**Calculated minimum direct gap, formation energy and volume per atom of crystals of three elements**

Calculated with AM05 in Quantum ESPRESSO 7.5, the minimum direct gap, formation energy and volume per atom of 9 crystals of three elements are set out below. Unlike the other values, the mean atomic mass is fixed by the formula and was not calculated.

```
crystal  structure  minimum direct gap (eV)  formation energy (eV/atom)  volume per atom (Å³)  mean atomic mass (u)
ZrHfO4       P-4m2                      4.4                       −3.42                  11.1                  55.6
Si5GeN8      F-43m                      3.4                       −0.92                   8.6                  23.2
YTaO4        I-4m2                      3.0                       −3.16                  14.7                  55.6
InPS4          I-4                      2.5                       −0.34                  25.2                  45.7
NbAlO4       P-4m2                      2.2                       −2.59                   9.8                  30.6
Bi2SeO2     I4/mmm                      1.4                       −0.97                  18.3                 105.8
CaP2C         R-3m                      0.7                        0.02                  26.7                  28.5
BaCu2S2     I4/mmm                      0.4                       −0.91                  18.4                  65.7
In3AsP2      I-4m2                      0.2                       −0.21                  26.4                  80.2
```

The largest volume per atom in the table belongs to CaP2C, at 26.7 Å³, and the smallest to Si5GeN8, at 8.6 Å³. There is a general tendency for a larger volume per atom to be accompanied by a higher formation energy. The tendency does not hold for YTaO4 and Si5GeN8. Here the crystal with the larger volume per atom, YTaO4 (14.7 Å³ against 8.6 Å³), has the lower formation energy (−3.16 eV/atom against −0.92 eV/atom). Of the crystals listed, 3 contain phosphorus. Their mean volume per atom is 26.1 Å³, compared with 13.5 Å³ for the others.